Calculated mean nearest-neighbour distance and surface energy for films with (11-20) faces

Here we compare mean nearest-neighbour distance and surface energy for 14 films with (11-20) faces. The values come from calculations with PET-OMat-S+D3(BJ), run in UPET.

| crystal | crystal structure | film | mean nearest-neighbour distance (Å) | surface energy (J/m²) |
|---|---|---|---|---|
| ZnGeO3(11-20) | R3c | 5.1 Å | 1.8839 | 1.2 |
| MgZn3O4(11-20) | P3m1 | 6.5 Å | 1.9227 | 1.3 |
| ZrRuN2(11-20) | R-3m | 8.3 Å | 2.1391 | 3.2 |
| Al2InP3(11-20) | P3m1 | 4.0 Å | 2.3423 | 0.8 |
| CaBe2As2(11-20) | P-3m1 | 5.8 Å | 2.3548 | 1.0 |
| LiScS2(11-20) | R-3m | 3.7 Å | 2.3874 | 0.9 |
| ZnSe(11-20) | wurtzite | 8.1 Å | 2.4113 | 0.5 |
| AlAs(11-20) | wurtzite | 8.0 Å | 2.4333 | 0.9 |
| AlIn3P4(11-20) | P3m1 | 8.1 Å | 2.4592 | 0.8 |
| Zr2Pt2SiGe(11-20) | R3m | 8.7 Å | 2.5654 | 2.3 |
| In2AsP(11-20) | R3m | 8.6 Å | 2.5685 | 0.7 |
| GaInSb2(11-20) | R3m | 9.1 Å | 2.7078 | 0.6 |
| InSb(11-20) | wurtzite | 4.6 Å | 2.8197 | 0.5 |
| K5BrCl4(11-20) | R-3m | 9.1 Å | 3.0792 | 0.4 |

Look at mean nearest-neighbour distance and surface energy side by side. A larger mean nearest-neighbour distance usually comes with a lower surface energy. Not every crystal fits. Zr2Pt2SiGe(11-20) has a larger mean nearest-neighbour distance than Al2InP3(11-20) (2.5654 Å against 2.3423 Å), but a higher surface energy (2.3 J/m² against 0.8 J/m²).